### Calculated lattice parameter a and band gap of crystals of space group Imm2 that contain phosphorus

I calculated the lattice parameter a and band gap of 8 crystals of space group Imm2 that contain phosphorus with PBE+D3, using CP2K, and the values are collected below. The mean atomic mass is not a calculated result but follows from the formula.

| crystal | a (Å) | mean atomic mass (u) | band gap (eV) |
|---|---|---|---|
| In3As2P | 4.3021 | 88 | 0.000 |
| GaIn2AsP2 | 4.1305 | 73 | 0.207 |
| Al2Ga3Sb3P2 | 4.1837 | 69 | 0.318 |
| GaIn2P3 | 4.0752 | 65 | 0.709 |
| Ga3AsP2 | 3.9280 | 58 | 1.098 |
| In2B3P5 | 3.4902 | 42 | 0.000 |
| Al3AsP2 | 3.9240 | 36 | 1.489 |
| B3PN2 | 2.7841 | 15 | 0.820 |

At the top of the range in lattice parameter a is In3As2P with 4.3021 Å, at the bottom B3PN2 with 2.7841 Å. The mean atomic mass and the lattice parameter a tend to go together: a higher mean atomic mass mostly comes with a larger lattice parameter a. One exception is GaIn2AsP2: its mean atomic mass is higher than that of Al2Ga3Sb3P2 (73 u against 69 u), yet its lattice parameter a is smaller (4.1305 Å against 4.1837 Å). The 4 crystals that contain gallium have a mean lattice parameter a of 4.0793 Å, the others one of 3.6251 Å.